## Notes on crystals of two elements: density of states near the Fermi level and net spin moment per atom

Calculations with PBE in FLEUR MaX-R8.1 give the density of states near the Fermi level and net spin moment per atom of 9 crystals of two elements. The table collects the results. Each structure had first been relaxed with a different method, PBEsol. One column differs in kind. The mean atomic mass follows from the formula and is not a calculated result.

```
crystal             DOS within 0.2 eV of the Fermi level (states/eV per atom)  mean atomic mass (u)  net moment per atom (μB)
VO2 (rutile)                                                             0.48                 27.65                      0.33
FeB (Pnma)                                                               0.77                 33.33                      0.56
Fe7Co (Cmmm)                                                             0.88                 56.23                      2.20
FeNi (I4_1/amd)                                                          0.99                 57.27                      1.63
TmMg3 (Cu3Au type)                                                       3.59                 60.46                      0.31
CoCu (Pmmn)                                                              0.87                 61.24                      0.76
CoCu3 (Cmmm)                                                             0.68                 62.39                      0.33
MnAs (Pnma)                                                              0.55                 64.93                      0.81
FePd (R-3m)                                                              0.84                 81.13                      1.60
```

Of all entries, Fe7Co has the largest net spin moment per atom (2.20 μB). At the other end stands TmMg3, with 0.31 μB. No clear connection between the net spin moment per atom and the density of states near the Fermi level can be seen here.